The defect formation energy and outward shift of the neighbours of aluminium vacancies in crystals that contain phosphorus

Using PBEsol as implemented in the unnamed plane-wave code, the defect formation energy and outward shift of the neighbours were computed for 15 aluminium vacancies in crystals that contain phosphorus. The table summarizes these values.

```
crystal        crystal structure                                                                               defect  defect formation energy (eV)  mean outward shift of neighbours (Å)
Al2In5P5N2                  Imm2                                           Al vacancy (next to 4 P), cell of 27 atoms                         4.106                                -0.480
AlGaSbP                      R3m              Al vacancy, −2.25% biaxial strain in the (0001) plane, cell of 27 atoms                         0.850                                -0.388
AlIn2SbP2                   Imm2                                                         Al vacancy, cell of 29 atoms                         2.603                                -0.318
Al4GaInAs2P4                  C2                                           Al vacancy (site 4 of 4), cell of 47 atoms                         4.349                                -0.282
AlB2AsP2                      Cm                Al vacancy, +3% biaxial strain in the (10-10) plane, cell of 23 atoms                        -0.776                                -0.247
AlInP2                    Pmc2_1                                                         Al vacancy, cell of 31 atoms                         4.953                                -0.245
Al4As3P                     Amm2                                  Al vacancy (next to 3 As and 1 P), cell of 63 atoms                         4.360                                -0.215
Al3Ga2InAs2P4                 P1                                           Al vacancy (site 3 of 3), cell of 35 atoms                         4.326                                -0.210
Al3InP4                    I-42m                                           Al vacancy (site 2 of 2), cell of 31 atoms                         4.997                                -0.192
Al2In2AsP3                    Cm  Al vacancy (next to 4 P), +0.5% biaxial strain in the (001) plane, cell of 31 atoms                         4.920                                -0.149
GaAlP2                     I-42d                                                         Al vacancy, cell of 31 atoms                         4.754                                -0.124
Al3GaP4                    P-43m                                                         Al vacancy, cell of 31 atoms                         5.108                                -0.114
AlP                     wurtzite                                                         Al vacancy, cell of 35 atoms                         5.112                                -0.091
AlPO4                        I-4                  Al vacancy, −1% biaxial strain in the (001) plane, cell of 29 atoms                        13.621                                -0.060
Al2AsP                      P3m1                                           Al vacancy (site 5 of 6), cell of 47 atoms                         4.649                                -0.012
```

In general, the defect formation energy is higher where the outward shift of the neighbours is larger, with some exceptions. A case that does not fit is that of the Al vacancy in Al2AsP and the Al vacancy in Al3InP4. The outward shift of the neighbours is -0.012 Å for the Al vacancy in Al2AsP and -0.192 Å for the Al vacancy in Al3InP4, and the defect formation energy is 4.649 eV and 4.997 eV, so the crystal with the larger outward shift of the neighbours here has the lower defect formation energy. Of all the entries, the Al vacancy in AlB2AsP2 shows the lowest defect formation energy and the Al vacancy in AlPO4 the highest, with values of -0.776 eV and 13.621 eV respectively. Each defect is taken to be neutral, and its energy is computed for atoms exchanged with the pure elements.